For 12 films with (110) faces, the work function and density of states near the Fermi level listed here were calculated with PBEsol, using VASP. The crystal structures had been relaxed with PBE before these calculations.

| crystal | crystal structure | film | work function (eV) | DOS within 0.2 eV of the Fermi level (states/eV per atom) |
|---|---|---|---|---|
| LiInO(110) | P4/mmm | 8.6 Å | 4.025 | 0.17 |
| AlPt(110) | P4/mmm | 13.7 Å | 4.920 | 0.33 |
| AlRh(110) | CsCl type | 10.6 Å | 4.959 | 0.36 |
| Al2NiCu(110) | P4/mmm | 4.1 Å | 4.767 | 0.37 |
| Sn(110) | I4/mmm | 15.1 Å | 4.059 | 0.52 |
| Sc2CN(110) | P4/mmm | 6.9 Å | 4.224 | 0.53 |
| MnAl2Ni(110) | P4/mmm | 9.9 Å | 4.720 | 0.57 |
| TiNiCu(110) | I4mm | 11.1 Å | 4.617 | 0.66 |
| TiSi(110) | rock salt | 9.0 Å | 4.535 | 0.71 |
| AlNi(110) | CsCl type | 4.1 Å | 4.832 | 0.74 |
| ScNbRu2(110) | – | 9 Å, Nb at the surface | 4.653 | 0.78 |
| Nb(110) | bcc | 9.4 Å | 4.612 | 1.33 |

Here the density of states near the Fermi level and the work function appear to vary independently of each other. With 1.33 states/eV per atom, Nb(110) has the highest density of states near the Fermi level in the table, and LiInO(110) has the lowest, at 0.17 states/eV per atom.